Substitution energy and density of states near the Fermi level for point defects in crystals that contain tellurium

For 12 point defects in crystals that contain tellurium we ran r2SCAN calculations in VASP 6.6.1. The table shows the resulting substitution energy and density of states near the Fermi level.

```
crystal     crystal structure                      defect  substitution energy (eV)  DOS within 0.4 eV of the Fermi level (states/eV per atom)
CdSiTeC                   R3m  In-doped, cell of 28 atoms                    −0.676                                                       0.18
PtTe2               CdI2 type  Al-doped, cell of 27 atoms                     0.165                                                       0.30
ZrTe                  WC type  Hf-doped, cell of 36 atoms                     0.557                                                       0.22
InTe                rock salt  Ge-doped, cell of 32 atoms                     0.856                                                       0.42
PdTe2               CdI2 type   P-doped, cell of 27 atoms                     0.833                                                       0.42
Hf5Te4                   I4/m  Br-doped, cell of 27 atoms                     0.765                                                       0.52
NaSc2AgTe4             P4/mmm  Br-doped, cell of 32 atoms                    −0.302                                                       0.25
GaIn2Te2Se               P3m1  Si-doped, cell of 24 atoms                     1.093                                                       0.36
Cu3SbTe4                I-42m  Zn-doped, cell of 32 atoms                    −0.498                                                       0.36
Pt3Te4                   R-3m  Se-doped, cell of 28 atoms                     0.104                                                       0.32
In2PTe                   R-3m  Se-doped, cell of 28 atoms                    −0.888                                                       0.23
In2TeSe                  R-3m   P-doped, cell of 28 atoms                     0.647                                                       0.42
```

If you compare pairs of crystals, the one with the higher density of states near the Fermi level mostly also has the higher substitution energy. The tendency does not hold for Zn-doped Cu3SbTe4 and Hf-doped ZrTe. The density of states near the Fermi level of Zn-doped Cu3SbTe4 is 0.36 states/eV per atom and that of Hf-doped ZrTe is 0.22 states/eV per atom, but the substitution energy of Zn-doped Cu3SbTe4 (−0.498 eV) is lower than that of Hf-doped ZrTe (0.557 eV). The highest density of states near the Fermi level in the table belongs to Br-doped Hf5Te4 (0.52 states/eV per atom). The lowest density of states near the Fermi level belongs to In-doped CdSiTeC (0.18 states/eV per atom). The defect energies are for neutral defects, with atoms exchanged with the pure elements.